Table of density of states near the Fermi level and maximum atomic spin moment for 15 crystals that contain oxygen. The calculations were done in Quantum ESPRESSO with PBE.

```
crystal             DOS within 0.2 eV of the Fermi level (states/eV per atom)  max. spin moment of an atom (μB)
NiO (zinc blende)                                                        0.83                             1.485
NbRuPb2O6 (P4/mmm)                                                       0.27                             0.666
MgCu3O4 (P-43m)                                                          0.80                             0.552
CdCu2O3 (P3m1)                                                           0.81                             0.457
Mn2SbAsO6 (R3m)                                                          0.15                             3.286
LuFeBiO (P4/nmm)                                                         0.25                             2.765
BaSrTiRuO6 (P4mm)                                                        0.38                             0.388
BaSrMgReO6 (F-43m)                                                       0.39                             0.424
LaTaVO6 (P312)                                                           0.72                             0.816
NaLaNi2O4 (Amm2)                                                         0.36                             0.357
La2VMnO6 (Fm-3m)                                                         0.85                             3.405
LiNi2AgO4 (P2/m)                                                         0.35                             1.260
MgCuO2 (R-3m)                                                            0.80                             0.614
KLaMoO4 (I4mm)                                                           0.30                             0.709
Ca2VSbO6 (I4/m)                                                          0.48                             1.449
```

The maximum atomic spin moment of La2VMnO6 is largest in the table at 3.405 μB, while that of NaLaNi2O4 is smallest at 0.357 μB. In this table, maximum atomic spin moment and density of states near the Fermi level don't show any clear relation.